Calculated values of minimum direct gap, minimum optical phonon frequency and maximum zone-centre phonon frequency without LO shift follow for 8 crystals that contain zinc. Method: PBE. Program: Quantum ESPRESSO.

```
crystal     structure  minimum direct gap (eV)  min. optical phonon at Γ (cm⁻¹)  max. phonon at Γ, no LO shift (cm⁻¹)
MgZnSe2          R-3m                      0.6                               41                                261.24
ZnHgS2           P3m1                      0.3                               38                                307.45
KZnP         P6_3/mmc                      0.9                               56                                310.25
Mg2Zn2SeS3       P3m1                      1.8                               51                                367.38
ZnAlInS4          R3m                      1.4                               57                                443.25
ZnBeSe2          P3m1                      2.1                               73                                493.08
Mg3ZnO4          Imm2                      2.7                              161                                539.86
Sr2ZnWO6        Fm-3m                      3.1                             -144                                838.85
```

Sr2ZnWO6 has the largest minimum direct gap in the table, at 3.1 eV. ZnHgS2 has the smallest, at 0.3 eV. Crystals with a higher maximum zone-centre phonon frequency without LO shift mostly have a larger minimum direct gap as well. ZnHgS2 and MgZnSe2 do not fit. With 307.45 cm⁻¹ against 261.24 cm⁻¹, ZnHgS2 has the higher maximum zone-centre phonon frequency without LO shift. Its minimum direct gap, 0.3 eV, is nonetheless smaller than that of MgZnSe2, 0.6 eV.

A negative entry in this table marks an imaginary frequency. Such a mode means the structure is unstable as given.